Crystals of four elements: mean nearest-neighbour distance, density and band gap

The values in the following table are the mean nearest-neighbour distance, density and band gap of 13 crystals of four elements. I obtained them from r2SCAN calculations carried out in the unnamed plane-wave code. I did not calculate the mean atomic mass: it follows from the formula alone.

| crystal | mean nearest-neighbour distance (Å) | density (g/cm³) | band gap (eV) | mean atomic mass (u) |
|---|---|---|---|---|
| Cd2Pb3Te3Se2 (Cm) | 2.82 | 6.3 | 1.22 | 138.72 |
| In6Sb2As3P (P3m1) | 2.84 | 6.8 | 0.00 | 99.02 |
| AlGa3Sb3As (Amm2) | 2.57 | 5.1 | 0.00 | 84.54 |
| TaAlCoNi (P4mm) | 2.50 | 10.7 | 0.00 | 81.39 |
| HfTa2Nb2C5 (Cm) | 2.23 | 11.5 | 0.00 | 78.63 |
| Cd2AgCCl (P4mm) | 2.39 | 6.8 | 1.26 | 76.03 |
| Al4CdAs4Te (R3m) | 2.50 | 4.3 | 1.11 | 64.76 |
| LaTi2BiO6 (R32) | 2.09 | 7.3 | 0.00 | 53.96 |
| LaYNb2O8 (C2) | 1.96 | 5.7 | 4.18 | 45.13 |
| Ba2SrV3O9 (P-3m1) | 2.11 | 6.1 | 0.00 | 43.94 |
| Al4GaInN6 (Cm) | 1.91 | 4.6 | 2.80 | 31.38 |
| BeAl2SiN4 (I-42m) | 1.79 | 3.2 | 4.04 | 18.39 |
| SiBPN4 (R3) | 1.49 | 2.5 | 4.79 | 17.99 |

Among the crystals that contain nitrogen, 3 in all, the band gap averages 3.88 eV. The remaining crystals average 0.78 eV. Where one crystal has a higher density than another, its band gap is usually smaller. Compare Cd2AgCCl and AlGa3Sb3As. Although the density of Cd2AgCCl (6.8 g/cm³) is higher than that of AlGa3Sb3As (5.1 g/cm³), the band gap of Cd2AgCCl (1.26 eV) is larger than that of AlGa3Sb3As (0.00 eV).

Some of these crystals exist only on paper, and calculations like these do not show whether all of them can be made.